Calculated surface energy, work function, mean nearest-neighbour distance and density of states near the Fermi level of films with (11-20) faces

The table lists the surface energy, work function, mean nearest-neighbour distance and density of states near the Fermi level of 9 films with (11-20) faces, calculated with PBE in the unnamed code.

| crystal | crystal structure | film | surface energy (J/m²) | work function (eV) | mean nearest-neighbour distance (Å) | DOS within 0.2 eV of the Fermi level (states/eV per atom) |
|---|---|---|---|---|---|---|
| CaGa2(11-20) | P6_3/mmc | 9.0 Å | 0.97 | 3.8 | 2.791 | 0.68 |
| FePd(11-20) | R-3m | 8.2 Å | 1.65 | 4.4 | 2.560 | 0.87 |
| TiMnSbAs(11-20) | P3m1 | 7.5 Å | 1.01 | 4.5 | 2.545 | 0.71 |
| ZrHf3CN3(11-20) | R3m | 4.9 Å | 3.00 | 3.5 | 2.185 | 0.54 |
| Ti2AlN(11-20) | P6_3/mmc | 4.5 Å | 2.17 | 3.7 | 2.181 | 0.61 |
| TiTaC2(11-20) | R-3m | 6.2 Å | 3.53 | 4.0 | 2.086 | 0.59 |
| HfVWC3(11-20) | P3m1 | 4.7 Å | 2.95 | 4.1 | 2.083 | 0.55 |
| Ti3WC4(11-20) | R-3m | 7.7 Å | 3.26 | 4.0 | 2.075 | 0.37 |
| HfVN2(11-20) | P-6m2 | 8.9 Å | 1.94 | 3.8 | 2.053 | 0.57 |

The surface energy ranges from 0.97 J/m² for CaGa2(11-20) to 3.53 J/m² for TiTaC2(11-20). Crystals with a higher surface energy tend to have a lower density of states near the Fermi level. An exception is FePd(11-20). With a higher surface energy than CaGa2(11-20) (1.65 J/m² and 0.97 J/m²), it has the higher density of states near the Fermi level (0.87 states/eV per atom and 0.68 states/eV per atom).